**Table of maximum atomic spin moment and density of states near the Fermi level for point defects in crystals that contain iron**

This table collects the maximum atomic spin moment and density of states near the Fermi level of 14 point defects in crystals that contain iron. The values come from PBEsol calculations carried out in GPAW.

| crystal | crystal structure | defect | max. spin moment of an atom (μB) | DOS within 0.4 eV of the Fermi level (states/eV per atom) |
|---|---|---|---|---|
| MnFe | CsCl type | Fe-on-Mn antisite, cell of 32 atoms | 2.1 | 1.277 |
| Fe2CoNi | P4/mmm | 12.5% Ga | 2.4 | 1.061 |
| Fe7Ru | Im-3m | Fe vacancy (next to 8 Fe), cell of 31 atoms | 2.4 | 1.043 |
| FePt | P4/mmm | H interstitial, cell of 33 atoms | 2.8 | 1.036 |
| Fe2P | P-62m | P vacancy (site 2 of 2), cell of 26 atoms | 2.2 | 0.953 |
| Fe3N | P6_322 | C interstitial, cell of 25 atoms | 2.0 | 0.951 |
| Fe | bcc | middle pair of Zn dopants, cell of 16 atoms | 2.3 | 0.929 |
| MnFe2Ni5Pt4 | P4mm | 10% Au | 3.4 | 0.923 |
| FeCoNiPt | Pmmm | 12.5% Pd | 2.9 | 0.823 |
| FeRu2Sn | Heusler | Sn-on-Ru antisite, cell of 32 atoms | 3.1 | 0.693 |
| AlFeCu3Pd3 | P-4m2 | 8.33% Ga | 3.0 | 0.624 |
| Cr4FeCuS8 | F-43m | 12.5% P | 2.7 | 0.538 |
| GeFe2O4 | spinel | Al-doped, cell of 28 atoms | 3.6 | 0.434 |
| MnIn2FeO6 | P-6m2 | In vacancy, cell of 29 atoms | 3.2 | 0.254 |

Al-doped GeFe2O4 shows the largest maximum atomic spin moment of the set, 3.6 μB, and the C interstitial in Fe3N the smallest, 2.0 μB. The density of states near the Fermi level and the maximum atomic spin moment broadly move in opposite directions across the table. Fe2CoNi with 12.5% Ga and the C interstitial in Fe3N depart from this. Fe2CoNi with 12.5% Ga has the higher density of states near the Fermi level (1.061 states/eV per atom against 0.951 states/eV per atom), yet its maximum atomic spin moment is larger (2.4 μB against 2.0 μB).